The table lists the formation energy and net spin moment per atom of 6 crystals that contain oxygen, calculated with PBEsol in Quantum ESPRESSO 7.5. Unlike the calculated properties, the mean atomic mass requires nothing beyond the formula.

| crystal | structure | mean atomic mass (u) | formation energy (eV/atom) | net moment per atom (μB) |
|---|---|---|---|---|
| HfTiV2O8 | Cmm2 | 38.02 | −2.859 | 0.167 |
| BaSrCrO3 | Imm2 | 54.16 | −2.332 | 0.491 |
| MgCoO2 | R-3m | 28.81 | −1.685 | 0.750 |
| CrIn2O4 | spinel | 49.38 | −1.427 | 0.000 |
| GaCuSn2O6 | Pmm2 | 46.67 | −1.236 | 0.017 |
| MnAgO2 | P6_3/mmc | 48.70 | −1.160 | 0.574 |

No crystal in the table exceeds the formation energy of MnAgO2, which is −1.160 eV/atom, and none falls below that of HfTiV2O8, which is −2.859 eV/atom. Here the formation energy and the mean atomic mass do not vary together in any recognizable way. Such calculations leave open whether all these crystals can be made. Several of them exist only on paper.